For 9 crystals of space group F-43m that contain ruthenium I calculated Fermi velocity, lattice parameter a and density with PBEsol. The runs were done in VASP 6.6.1, and the results are in the table. Unlike the other columns, mean atomic mass follows from the formula and was not calculated.

```
crystal   mean Fermi velocity (×10⁵ m/s)  a (Å)  density (g/cm³)  mean atomic mass (u)
HfCoNiRu                             1.9   6.02            12.08                  99.3
NiCuRuMo                             2.2   5.90            10.33                  79.8
CoNi2Ru                              1.6   5.67            10.10                  69.3
MnNiRuGe                             2.9   5.86             9.49                  71.8
MgZrInRu                             3.8   6.62             7.59                  82.9
TiNbAlRu                             2.5   6.28             7.22                  67.2
MgZrGaRu                             4.4   6.43             7.16                  71.6
MgZrZnRu                             4.2   6.41             7.12                  70.5
MgZrAlRu                             3.4   6.45             6.02                  60.9
```

Fermi velocity ranges from 1.6 ×10⁵ m/s for CoNi2Ru to 4.4 ×10⁵ m/s for MgZrGaRu. Crystals with a higher density tend to have a lower Fermi velocity, though not without exceptions. MgZrGaRu and MgZrAlRu do not fit the tendency. The density of MgZrGaRu is higher (7.16 g/cm³ against 6.02 g/cm³), while its Fermi velocity is higher (4.4 ×10⁵ m/s against 3.4 ×10⁵ m/s). Mean Fermi velocity: 4.0 ×10⁵ m/s for the 4 crystals that contain zirconium, 2.2 ×10⁵ m/s for the remaining ones.